## Crystals of space group P3m1: calculated elastic constant C11, elastic constant C44 and lattice parameter a

In a series of SIESTA 5.4.2 calculations with PBEsol+D3(BJ), the elastic constant C11, elastic constant C44 and lattice parameter a were determined for 7 crystals of space group P3m1, and the table summarizes the outcome.

```
crystal   C11 (GPa)  C44 (GPa)  a (Å)
AlInAs2         113      25.28  4.130
AlIn5P6         119      26.91  4.084
AlInP2          131      29.54  3.984
AlGa2As3        139      37.07  3.993
Ga3As2P         147      40.35  3.941
MgGeN2          246      50.38  3.211
InAlN2          262      58.79  3.297
```

The ranking by elastic constant C44 and the ranking by elastic constant C11 coincide for every crystal in the table.